The following table contains the maximum shift of a host atom, gap between filled and empty levels and outward shift of the neighbours of 9 point defects in crystals that contain zirconium. All values are calculated, using PBEsol in VASP.

| crystal | crystal structure | defect | max. shift of a host atom (Å) | gap between filled and empty levels (eV) | mean outward shift of neighbours (Å) |
|---|---|---|---|---|---|
| Zr3PbO4F6 | Fm-3m | Zr vacancy, cell of 27 atoms | 0.75 | 0.00 | 0.143 |
| ZrHfN2F2 | P-4m2 | Hf vacancy, cell of 23 atoms | 0.56 | 0.08 | 0.135 |
| ZrHfTi2O8 | Pm | O vacancy (site 4 of 8), cell of 23 atoms | 0.20 | 0.04 | 0.040 |
| ZrHf2TiO8 | Pm | O vacancy (next to 1 Hf, 3 O and 2 Ti), cell of 23 atoms | 0.16 | 0.40 | -0.032 |
| K2ZrO3 | Pnma | O vacancy (next to 2 Zr), cell of 23 atoms | 0.10 | 0.99 | 0.075 |
| Zr2HfTiO8 | I-4 | Ti-on-Zr antisite (8-fold site), cell of 24 atoms | 0.09 | 2.39 | -0.065 |
| ZrBeSi | P6_3/mmc | Be-on-Si antisite, cell of 24 atoms | 0.07 | 0.00 | -0.070 |
| ZrSiS | P4/nmm | Si vacancy, cell of 23 atoms | 0.07 | 0.00 | -0.011 |
| Zr3HfO8 | I-42m | Hf-on-Zr antisite (site 2 of 2), cell of 24 atoms | 0.02 | 4.14 | -0.017 |

The Zr vacancy in Zr3PbO4F6 shows the largest outward shift of the neighbours, 0.143 Å, whereas the Be-on-Si antisite in ZrBeSi shows the smallest, -0.070 Å. On the whole, the outward shift of the neighbours is larger where the maximum shift of a host atom is larger, though the tendency is not strict.

The O vacancy in ZrHf2TiO8 and the Si vacancy in ZrSiS run against this tendency. The O vacancy in ZrHf2TiO8 has the larger maximum shift of a host atom of the two (0.16 Å against 0.07 Å), yet its outward shift of the neighbours is smaller (-0.032 Å against -0.011 Å). The same departure is seen for the Ti-on-Zr antisite in Zr2HfTiO8 relative to the Hf-on-Zr antisite in Zr3HfO8. Although the Ti-on-Zr antisite in Zr2HfTiO8 has the larger maximum shift of a host atom (0.09 Å against 0.02 Å for the Hf-on-Zr antisite in Zr3HfO8), its outward shift of the neighbours, -0.065 Å, is smaller than that of the Hf-on-Zr antisite in Zr3HfO8, which is -0.017 Å.